## Table of formation energy, longitudinal speed of sound and density: crystals of three elements

For this table we calculated the formation energy, longitudinal speed of sound and density of 16 crystals of three elements, using PBEsol as implemented in SIESTA.

```
crystal                    formation energy (eV/atom)  longitudinal speed of sound (km/s)  density (g/cm³)
Mg6AsP3 (R-3m)                                  -0.42                               6.715             2.33
Cs3NaCl4 (Pm-3m)                                -2.08                               2.952             3.07
Y2ZnS4 (spinel)                                 -1.85                               5.415             3.85
Mg3ZnO4 (Pm-3m)                                 -2.54                               8.255             4.39
ZnCuS4 (P2_1/c)                                 -0.46                               5.873             4.39
Mg3ZnSe4 (Pm-3m)                                -1.09                               5.233             4.68
MgZnSe2 (P4/mmm)                                -0.86                               5.024             5.18
AlIn2Sb3 (I-4m2)                                -0.09                               3.877             5.22
Ge2SiN4 (spinel)                                -0.50                               9.474             5.67
Re3MoO12 (Im-3m)                                -1.84                               8.046             6.59
BaPb2P2 (P-3m1)                                 -0.53                               3.005             6.71
Zr2CN (P4/mmm)                                  -1.63                               8.462             7.02
BaSnO3 (cubic perovskite)                       -2.42                               6.284             7.04
TaNbP2 (Imm2)                                   -1.07                               6.443             8.97
TaMo3C4 (Pm-3m)                                 -0.14                               7.657            10.30
Nb6AuPt (Pm-3)                                  -0.27                               5.374            11.47
```

For these crystals, longitudinal speed of sound and density vary largely independently of each other. The 3 crystals that contain oxygen have a mean longitudinal speed of sound of 7.528 km/s. The others average 5.808 km/s. If you sort by longitudinal speed of sound, Ge2SiN4 comes out on top with 9.474 km/s, while Cs3NaCl4 sits at the bottom with 2.952 km/s. With a longitudinal speed of sound of 5.415 km/s for Y2ZnS4 and 5.374 km/s for Nb6AuPt, the two are almost equal in longitudinal speed of sound. Their density values, 3.85 g/cm³ and 11.47 g/cm³, are not.